## Crystals that contain yttrium: band gaps

For 9 crystals that contain yttrium I ran mBEEF calculations in VASP. The table gives the resulting band gaps. The structures were relaxed beforehand with r2SCAN. The mean atomic mass is not computed. I derived it from the formula.

```json
[
  {"crystal": "LuYO3", "structure": "Pnma", "band gap (eV)": 5.3, "mean atomic mass (u)": 62.37},
  {"crystal": "Y2O3", "structure": "Pnma", "band gap (eV)": 3.5, "mean atomic mass (u)": 45.16},
  {"crystal": "Y3NbO7", "structure": "Pnma", "band gap (eV)": 3.5, "mean atomic mass (u)": 42.87},
  {"crystal": "LaYV2O8", "structure": "I-4", "band gap (eV)": 3.2, "mean atomic mass (u)": 38.14},
  {"crystal": "YSc3O6", "structure": "Pmn2_1", "band gap (eV)": 3.2, "mean atomic mass (u)": 31.98},
  {"crystal": "YScO3", "structure": "Pmn2_1", "band gap (eV)": 2.9, "mean atomic mass (u)": 36.37},
  {"crystal": "YSc2InN4", "structure": "Cm", "band gap (eV)": 1.5, "mean atomic mass (u)": 43.71},
  {"crystal": "LiYCu2P2", "structure": "P-3m1", "band gap (eV)": 0.0, "mean atomic mass (u)": 47.48},
  {"crystal": "YPt6B2", "structure": "P6/mmm", "band gap (eV)": 0.0, "mean atomic mass (u)": 142.33}
]
```

Crystals that contain oxygen (6 of them) show a mean band gap of 3.6 eV. The others show 0.5 eV. In this table the band gap does not follow the mean atomic mass in any clear way.